**Volume per atom and density of crystals of two elements**

For 10 crystals of two elements, the volume per atom and density were calculated with PBE+D3, using Quantum ESPRESSO. The results are gathered in the table below.

| crystal | structure | volume per atom (Å³) | density (g/cm³) |
|---|---|---|---|
| ZnO | rock salt | 9.97 | 6.774 |
| Mg2Sn | antifluorite | 25.56 | 3.624 |
| AlCu | P4/mmm | 12.87 | 5.838 |
| Zn3P2 | Pn-3m | 17.81 | 4.812 |
| LiS | P-62m | 16.15 | 2.005 |
| Li2Se | antifluorite | 16.96 | 3.030 |
| Zn3Sb2 | Pn-3m | 24.79 | 5.891 |
| AlN | NiAs type | 8.52 | 3.995 |
| MgBi2 | P6/mmm | 29.94 | 8.177 |
| CdS | WC type | 20.87 | 5.747 |

The density and the volume per atom seem to vary independently of each other in this table. The density of a crystal follows directly from two quantities: the mean atomic mass, in u, and the volume per atom, in Å³. Their ratio, multiplied by 1.6605, is the density in g/cm³. Although AlCu and Zn3Sb2 differ little in density (5.838 g/cm³ against 5.891 g/cm³), their volumes per atom are clearly apart: 12.87 Å³ against 24.79 Å³.